## Computed Young's modulus, mean nearest-neighbour distance and bulk modulus for crystals of the Cu3Au type

Below are 9 crystals of the Cu3Au type with their Young's modulus, mean nearest-neighbour distance and bulk modulus. We computed them with r2SCAN+rVV10, using the unnamed plane-wave code.

| crystal | Young's modulus (GPa) | mean nearest-neighbour distance (Å) | bulk modulus (GPa) |
|---|---|---|---|
| FeCo3 | 193 | 2.49 | 207.9 |
| Co3W | 424 | 2.51 | 302.8 |
| FeIr3 | 423 | 2.69 | 320.6 |
| NbIr3 | 563 | 2.75 | 348.3 |
| HfIr3 | 441 | 2.78 | 310.1 |
| Ag3Au | 92 | 2.88 | 126.2 |
| AgAu3 | 78 | 2.89 | 153.8 |
| Mg3Al | 70 | 3.08 | 48.5 |
| Mg3Sc | 40 | 3.18 | 46.0 |

Of all crystals here, Mg3Sc has the largest mean nearest-neighbour distance (3.18 Å) and FeCo3 the smallest mean nearest-neighbour distance (2.49 Å). In most cases, the crystal with the larger mean nearest-neighbour distance has the lower bulk modulus. NbIr3 and FeCo3 break the trend. With 2.75 Å, the mean nearest-neighbour distance of NbIr3 is larger than the 2.49 Å of FeCo3. The bulk modulus of NbIr3 is higher, though: 348.3 GPa against 207.9 GPa.